The table below lists 11 crystals of space group R3m that contain phosphorus with their density and formation energy, all of them calculated with r2SCAN in the unnamed plane-wave code.

```
crystal     density (g/cm³)  formation energy (eV/atom)
In5SbAsP3              5.11                      −0.315
Al5SbAsP3              3.11                      −0.575
In8As4P3N              5.37                      −0.262
Ga5SbAsP3              4.74                      −0.398
Ga5Sb2P3               4.83                      −0.325
VWPC                   9.55                      −0.344
Ga7Sb6P                5.37                      −0.236
In2B3As2P3             4.79                       0.013
In5Sb3P2               5.31                      −0.236
GaB4AsP4               3.80                      −0.255
B5SbAsP3               4.29                      −0.140
```

If you run down the column, In2B3As2P3 has the highest formation energy at 0.013 eV/atom, and Al5SbAsP3 has the lowest at −0.575 eV/atom. Sorting by density leaves the formation energies scattered, so for this set there is no clear link between them. Ga5Sb2P3 and In2B3As2P3 have nearly the same density, 4.83 g/cm³ and 4.79 g/cm³, yet their formation energies are clearly apart, at −0.325 eV/atom and 0.013 eV/atom.